### Results for crystals that contain aluminium: densities of states near the Fermi level

For 12 crystals that contain aluminium, the densities of states near the Fermi level were calculated with PBE in GPAW. The results are given below. Before the present calculations, each structure was relaxed with PBEsol. The mean atomic mass is computed from the formula and is not an output of the calculations.

```
crystal      structure  DOS within 0.2 eV of the Fermi level (states/eV per atom)  mean atomic mass (u)
Nb6AlSb           Pm-3                                                        1.3                    88
AlFeCu3Pd3       P-4m2                                                        0.6                    74
AlCuRu2         Pmn2_1                                                        0.9                    73
AlNiRu2          F-43m                                                        1.2                    72
MnAl2FeSn2       P-4m2                                                        0.7                    67
Al5Ni2IrRu2       P4mm                                                        0.4                    65
Y2AlSi2Sn         C2/m                                                        0.4                    63
Ti2AlMo        Heusler                                                        0.7                    55
Al2GaNi2          P3m1                                                        0.3                    48
Al2CoNi         Pmc2_1                                                        0.7                    43
TiAl2Cu         Pmn2_1                                                        0.5                    41
Al2Ga2AsN3          Pm                                                        0.0                    39
```

Of the crystals in the table, Nb6AlSb has the highest density of states near the Fermi level, at 1.3 states/eV per atom, and Al2Ga2AsN3 has the lowest density of states near the Fermi level, at 0.0 states/eV per atom. The density of states near the Fermi level mostly increases along with the mean atomic mass, with some exceptions. Al5Ni2IrRu2 is an exception to this: its mean atomic mass is higher than that of Al2CoNi (65 u against 43 u), yet its density of states near the Fermi level is lower (0.4 states/eV per atom against 0.7 states/eV per atom).